Results for crystals that contain hafnium: shear modulus, bulk modulus and volume per atom

The table lists shear modulus, bulk modulus and volume per atom for 9 crystals that contain hafnium. All values were calculated with MACE-MPA-0 in MACE 0.3.16.

```
crystal,shear modulus (GPa),bulk modulus (GPa),volume per atom (Å³)
Ca4ZrHf3S12 (Pm),26.4,53.8,21.8
Zr2Hf2SnS10 (R-3m),29.4,54.3,20.1
Zr2Hf4P5C (Cm),84.0,137.8,16.9
Hf2TiWO8 (C222),44.2,155.4,13.5
Lu2Hf2O7 (Fd-3m),104.7,193.4,12.7
Hf3WMo2N6 (P3),42.6,240.0,11.5
Hf2Ti3CrN6 (P-6),87.5,212.4,11.1
HfTi2Nb3C5N (Cm),177.1,289.1,11.1
HfMo3N4 (C2/m),141.8,331.1,10.6
```

A higher bulk modulus tends to go with a smaller volume per atom. This is a tendency, not a strict rule. Compare Hf3WMo2N6 with Hf2Ti3CrN6. The bulk modulus is 240.0 GPa for Hf3WMo2N6 and 212.4 GPa for Hf2Ti3CrN6. The volume per atom is 11.5 Å³ for Hf3WMo2N6 and 11.1 Å³ for Hf2Ti3CrN6, so Hf3WMo2N6 has the larger volume per atom despite its higher bulk modulus. Of all crystals listed, Ca4ZrHf3S12 has the largest volume per atom (21.8 Å³) and HfMo3N4 the smallest (10.6 Å³). Of the crystals listed, 3 contain zirconium. Their mean volume per atom is 19.6 Å³, against 11.8 Å³ for the others.